Table of crystals of space group R-3m that contain nitrogen with their lattice parameter a, density of states near the Fermi level and density

The table lists the lattice parameter a, density of states near the Fermi level and density of 10 crystals of space group R-3m that contain nitrogen, calculated with r2SCAN in VASP.

| crystal | a (Å) | DOS within 0.2 eV of the Fermi level (states/eV per atom) | density (g/cm³) |
|---|---|---|---|
| Pb2NCl | 3.759 | 0.09 | 8.5 |
| Zr2Ti2CN3 | 3.146 | 0.33 | 6.3 |
| Hf5B4N | 3.340 | 0.35 | 11.7 |
| Zr3Nb2N5 | 3.194 | 0.37 | 7.6 |
| TaVCN | 3.048 | 0.38 | 10.7 |
| HfTi4N5 | 3.047 | 0.41 | 7.3 |
| LiMoN2 | 2.952 | 0.51 | 5.6 |
| TiMoN2 | 2.997 | 0.51 | 7.3 |
| Ti2SiN | 2.985 | 0.64 | 4.6 |
| Ti2N | 3.013 | 0.81 | 4.9 |

The density of states near the Fermi level ranges from 0.09 states/eV per atom for Pb2NCl to 0.81 states/eV per atom for Ti2N. When we move to crystals whose density of states near the Fermi level is higher, the lattice parameter a mostly becomes smaller. The tendency does not hold for Ti2N and LiMoN2. Although Ti2N has a higher density of states near the Fermi level (0.81 states/eV per atom against 0.51 states/eV per atom), its lattice parameter a is larger than that of LiMoN2 (3.013 Å against 2.952 Å).